Crystals that contain silicon and their elastic constant C44 and formation energy

For this table we took 16 crystals that contain silicon and ran MACE-MPA-0 calculations in MACE 0.3.16 to get their elastic constant C44 and formation energy.

| crystal | C44 (GPa) | formation energy (eV/atom) |
|---|---|---|
| CoWSi2 (P4/mmm) | 69.24 | −0.153 |
| Ni2Ir3RuSi3 (P3m1) | 38.00 | −0.185 |
| YMn6Si2Ge2Sn2 (P6/mmm) | 77.16 | −0.269 |
| Si5CN8 (R-3m) | 137.78 | −0.374 |
| ZnAg2SiSe4 (I-4) | 14.54 | −0.398 |
| CoNi2IrSi8 (R-3m) | 51.07 | −0.427 |
| Ni3Si (Cu3Au type) | 131.17 | −0.443 |
| CdCuAgSiS4 (I-4) | 25.32 | −0.485 |
| AlAgSiS4 (I-4) | 22.29 | −0.708 |
| Ti4Co7Si6 (Im-3m) | 127.29 | −0.733 |
| ZnSiCl6 (R-3) | 8.87 | −1.004 |
| Si3N4 (P6_3/m) | 110.57 | −1.169 |
| ZrSiO (P4/nmm) | 107.69 | −1.859 |
| Lu2Si3N4O3 (P-42_1m) | 57.96 | −2.190 |
| RbLaSi2O6 (P4/mmm) | 190.76 | −2.639 |
| Mg3ZnSi2O8 (R-3m) | 96.90 | −2.692 |

The highest formation energy in the table belonged to CoWSi2 (−0.153 eV/atom), and the lowest formation energy belonged to Mg3ZnSi2O8 (−2.692 eV/atom). Knowing the elastic constant C44 of a crystal in this set told us little about its formation energy. We grouped together the 4 crystals that contain oxygen. Their formation energy averaged −2.345 eV/atom, while the other crystals averaged −0.529 eV/atom.

Calculations like these did not tell us whether all of these crystals can be made, and some of them exist only on paper.